### Calculated density and volume per atom of crystals of two elements

The table below lists the density and volume per atom of 9 crystals of two elements, calculated with LDA in GPAW. The mean atomic mass listed in the table is not a calculated result. It follows directly from the chemical formula.

```
crystal             density (g/cm³)  volume per atom (Å³)  mean atomic mass (u)
YAu2 (P4/mmm)                 11.48                 23.27                 160.9
HfTe2 (CdI2 type)              8.71                 27.56                 144.6
PtSe2 (CdI2 type)             10.14                 19.26                 117.7
SmBr2 (fluorite)               5.74                 29.91                 103.4
WC (WC type)                  16.13                 10.08                  97.9
TaS2 (CdI2 type)               7.59                 17.88                  81.7
YbAl3 (Cu3Au type)             5.89                 17.90                  63.5
VH2 (fluorite)                 4.32                  6.78                  17.7
MgB2 (P6/mmm)                  2.77                  9.19                  15.3
```

- Crystals with a larger volume per atom tend to have a higher mean atomic mass as well.
- The tendency does not hold for SmBr2 and YAu2. Although the volume per atom of SmBr2 is larger (29.91 Å³, compared with 23.27 Å³), its mean atomic mass of 103.4 u is lower than the 160.9 u of YAu2.
- The volume per atom ranges from 6.78 Å³ for VH2 to 29.91 Å³ for SmBr2.